## Band gaps for a set of crystals that contain antimony

We calculated the band gaps of 11 crystals that contain antimony. The method was HSE06, and the program was VASP 6.6.1. The results fill the table below. These calculations start from structures that were already relaxed with r2SCAN. Unlike the other values, the mean atomic mass is fixed by the formula alone.

```
crystal	band gap (eV)	mean atomic mass (u)
LiSbO3 (R-3)	4.8	35.3
Al2Ga3Sb5 (R3m)	1.0	87.2
SnSbPS6 (R3)	0.9	51.5
In4BiSbP2 (Pmm2)	0.0	106.5
AlSb (NiAs type)	0.0	74.4
Cu3SbS4 (Pmm2)	0.0	55.1
SbO2 (rutile)	0.0	51.3
YSb (zinc blende)	2.2	105.3
CaMg2SbN (P4/mmm)	0.7	44.9
Al3GaSb4 (Pm)	1.2	79.7
Ga6Sb3As2P (Cm)	0.4	80.4
```

Does the mean atomic mass follow the band gap here? Not in any clear way.